Results for crystals of space group P2_1/c: minimum optical phonon frequency, longitudinal speed of sound and maximum zone-centre phonon frequency without LO shift

For 8 crystals of space group P2_1/c, the minimum optical phonon frequency, longitudinal speed of sound and maximum zone-centre phonon frequency without LO shift were calculated with MACE-MPA-0, using MACE 0.3.16. The results are given in the table below.

```
crystal	min. optical phonon at Γ (cm⁻¹)	longitudinal speed of sound (km/s)	max. phonon at Γ, no LO shift (cm⁻¹)
ZnNiS4	86.11	5.5	451.30
HfGeO4	70.07	6.3	758.94
TaFeO4	67.38	6.6	801.79
HfTaO4	53.29	5.6	601.07
Pt2SiGe	35.29	4.3	353.74
YScTi2O6	-66.68	6.8	581.96
YNbO4	-178.48	7.4	769.29
NbGaO4	-178.60	7.3	723.88
```

The table shows a tendency for the minimum optical phonon frequency to be lower in crystals whose longitudinal speed of sound is higher. The tendency does not hold for every pair. For HfGeO4, the longitudinal speed of sound is higher than for Pt2SiGe (6.3 km/s and 4.3 km/s), but the minimum optical phonon frequency is higher (70.07 cm⁻¹ and 35.29 cm⁻¹). Among these crystals, the longitudinal speed of sound of YNbO4 is the highest, at 7.4 km/s. That of Pt2SiGe is the lowest, at 4.3 km/s. A remark on the table: any negative phonon frequency represents an imaginary one. The structure in question is therefore not stable as given.